Ionisation energy, band gap and electron affinity computed for films with (11-20) faces

For 10 films with (11-20) faces, the table reports the ionisation energy, band gap and electron affinity, computed at the vdW-DF-C09 level in SIESTA. Before the present calculations, each structure was relaxed with PBE.

| crystal | crystal structure | film | ionisation energy (eV) | band gap (eV) | electron affinity (eV) |
|---|---|---|---|---|---|
| Li4CuAgSb2(11-20) | R3m | 11.5 Å | 3.501 | 0.16 | 3.341 |
| CrAuO2(11-20) | R-3m | 6.1 Å | 4.432 | 0.21 | 4.220 |
| AlWN2(11-20) | P3m1 | 6.0 Å | 3.914 | 0.34 | 3.577 |
| AlInSbAs(11-20) | P3m1 | 19.7 Å | 4.769 | 0.40 | 4.365 |
| GeSnTeSe(11-20) | R3m | 19.1 Å | 4.689 | 0.56 | 4.128 |
| TiSiC2(11-20) | P3m1 | 8.0 Å | 3.957 | 0.66 | 3.292 |
| Al2Ga3As5(11-20) | R3m | 8.1 Å | 5.114 | 1.15 | 3.967 |
| MgZnCdO3(11-20) | P3m1 | 5.0 Å | 5.338 | 1.48 | 3.858 |
| ScGaN2(11-20) | P3m1 | 5.1 Å | 4.325 | 1.48 | 2.845 |
| Al2AsP(11-20) | P3m1 | 9.9 Å | 5.500 | 1.69 | 3.808 |

Across the table, the ionisation energy mostly rises with the band gap, though not in every case. One case that departs from this is ScGaN2(11-20), whose band gap of 1.48 eV exceeds the 0.40 eV of AlInSbAs(11-20), while its ionisation energy of 4.325 eV is lower than the 4.769 eV of AlInSbAs(11-20). Al2AsP(11-20) shows the largest band gap in the set, 1.69 eV, while Li4CuAgSb2(11-20) shows the smallest, 0.16 eV.